# A table of band gaps for crystals that contain zirconium

Below you will find 10 crystals that contain zirconium. Their band gaps were calculated with rSCAN, and Quantum ESPRESSO 7.5 was the program used. As a preparation step, all crystal structures were relaxed with r2SCAN. The column with the mean atomic mass is worked out from the formula and is not an output of the calculations.

| crystal | band gap (eV) | mean atomic mass (u) |
|---|---|---|
| Zr2Ru3MoSi3 (Amm2) | 0.000 | 74 |
| Zr2Hf3TiN6 (C2/m) | 0.000 | 71 |
| Ba3ZrHf2O9 (P4/mmm) | 3.835 | 67 |
| BaZrO3 (I4/mcm) | 3.763 | 55 |
| Ba3ZrTi2O9 (Pmm2) | 2.651 | 50 |
| CsRbZrF6 (P-3m1) | 7.658 | 47 |
| ZrTi3Si4 (P2_1/m) | 0.000 | 43 |
| ZrTi3N4 (Cmmm) | 0.000 | 36 |
| ZrTiO4 (P2/c) | 3.572 | 34 |
| LiZr2AlO6 (Pmm2) | 2.701 | 31 |

Within this table, knowing the band gap of a crystal does not help to predict its mean atomic mass in any clear way. The 5 crystals that contain titanium have a mean band gap of 1.245 eV. For the others, the mean is 3.591 eV. Look at Ba3ZrTi2O9 next to LiZr2AlO6. Both have about the same band gap (2.651 eV against 2.701 eV), but the mean atomic mass is 50 u for Ba3ZrTi2O9 and 31 u for LiZr2AlO6. Whether all of these crystals can be made is not something these calculations show. Some of them exist only on paper.